How aluminium-doped crystals that contain germanium compare in change in volume per atom and substitution energy

The table below lists the change in volume per atom and substitution energy of 14 aluminium-doped crystals that contain germanium, all calculated with PBEsol in the unnamed plane-wave code.

```
crystal,crystal structure,defect,change in volume (%),substitution energy (eV)
Si3GeO8,C2,"Al-doped, cell of 48 atoms",2.103,2.756
Si3Ge,P2/m,"Al-doped, cell of 32 atoms",0.775,0.774
TiSiGe,Fdd2,"Al-doped, cell of 36 atoms",0.616,0.339
Hf5Ge3,P6_3/mcm,"Al-doped, cell of 32 atoms",0.417,1.044
Ni3IrSi3Ge,Pm,"Al-doped, cell of 32 atoms",0.337,0.062
Ge3Sn2,Cm,"Al-doped, cell of 30 atoms",0.095,0.289
Si5GeSnC,Cm,"Al-doped, cell of 32 atoms",0.076,0.193
PdPt3Si2Ge2,Pm,"Al-doped, cell of 32 atoms",0.070,-0.657
VMo4Si2Ge,I4/mcm,"Al-doped, cell of 32 atoms",0.017,-0.166
FeCo2Ge,Heusler,"Al-doped, cell of 32 atoms",-0.094,-0.844
GeNi2O4,spinel,"Al-doped, cell of 28 atoms",-0.190,-4.667
Pt2SiGe,Pm,"Al-doped, cell of 32 atoms",-0.428,-1.209
Sc2GeTe4,I-4m2,"Al-doped, cell of 35 atoms",-0.460,-0.102
GeSn5,Cm,"Al-doped, cell of 24 atoms",-1.718,0.334
```

At the top stands Al-doped Si3GeO8, whose change in volume per atom of 2.103 % is the largest in the table. At the other end lies Al-doped GeSn5, at −1.718 %. Sorting the table by change in volume per atom reveals a broad trend: crystals with a larger change in volume per atom mostly have a higher substitution energy too. The rule does not hold for every pair. Al-doped PdPt3Si2Ge2 has a larger change in volume per atom than Al-doped GeSn5 (0.070 % against −1.718 %), yet a lower substitution energy (−0.657 eV against 0.334 eV). Comparing Al-doped FeCo2Ge with Al-doped Sc2GeTe4 gives one more exception. The larger change in volume per atom belongs to Al-doped FeCo2Ge, at −0.094 % against −0.460 %, but its substitution energy of −0.844 eV is still lower than the −0.102 eV of Al-doped Sc2GeTe4. Those that contain tin, 3 in all, reach a mean change in volume per atom of −0.516 %, while the remaining crystals average 0.288 %.

These are neutral defects. Their energies are calculated for atoms exchanged with the pure elements.